The following values of volume per atom and density were calculated for 11 crystals that contain nitrogen with vdW-DF-cx, using VASP.

```
crystal,volume per atom (Å³),density (g/cm³)
WN (WC type),10.142,16.20
WN (NiAs type),10.138,16.20
TaMoN2 (P-6m2),10.380,12.19
TaNbN2 (P-6m2),10.726,11.68
NbN (P-62m),11.312,7.85
Mn2GaNiN (P4/mmm),10.610,7.90
HfTi2NbN4 (P-6m2),10.208,8.60
Sc2InN3 (I4/mmm),11.756,5.81
KN3 (R-3m),20.377,1.65
WN (wurtzite),11.642,14.11
YGaN2 (P3m1),14.716,5.27
```

KN3 shows the largest volume per atom, 20.377 Å³, while WN (NiAs type) shows the smallest volume per atom, 10.138 Å³. The volume per atom is mostly smaller where the density is higher, though not in every case. The tendency does not hold for WN (wurtzite) and Mn2GaNiN. Although WN (wurtzite) has the higher density, 14.11 g/cm³ compared with 7.90 g/cm³, its volume per atom of 11.642 Å³ is larger than the 10.610 Å³ of Mn2GaNiN. Although the atoms of WN (wurtzite) take up more room than those of Mn2GaNiN, WN (wurtzite) has the higher density. Its atoms are heavier on average, 98.92 u against 50.46 u, and this accounts for the difference.